I used VASP 6.6.1 with PBE to calculate the volume per atom and density of the 9 crystals of space group P4/nmm in this table. The mean atomic mass in the table is not a calculated result. It follows from the formula.

| crystal | volume per atom (Å³) | density (g/cm³) | mean atomic mass (u) |
|---|---|---|---|
| RbTlSe | 37.18 | 5.5 | 123 |
| WS | 15.84 | 11.3 | 108 |
| Cu2Re | 13.59 | 12.8 | 104 |
| CdMo | 18.19 | 9.5 | 104 |
| SnPb2O3 | 21.67 | 7.4 | 97 |
| Sn2PbO3 | 19.90 | 6.9 | 82 |
| Ge2Cl | 22.18 | 4.5 | 60 |
| RuSiCl | 19.09 | 4.8 | 55 |
| KMoC | 29.16 | 2.8 | 49 |

Sorting by density roughly reverses the order by volume per atom, since higher densities tend to come with smaller volumes per atom. RbTlSe and Ge2Cl go against this. RbTlSe has the higher density of the two, 5.5 g/cm³ compared with 4.5 g/cm³, but its volume per atom, 37.18 Å³, is larger than the 22.18 Å³ of Ge2Cl. I checked why RbTlSe beats Ge2Cl in density when it has the larger volume per atom. Mean atomic mass is 123 u for RbTlSe and 60 u for Ge2Cl, and density is mass over volume per atom, so the heavier atoms settle it. The volume per atom ranges from 13.59 Å³ for Cu2Re to 37.18 Å³ for RbTlSe.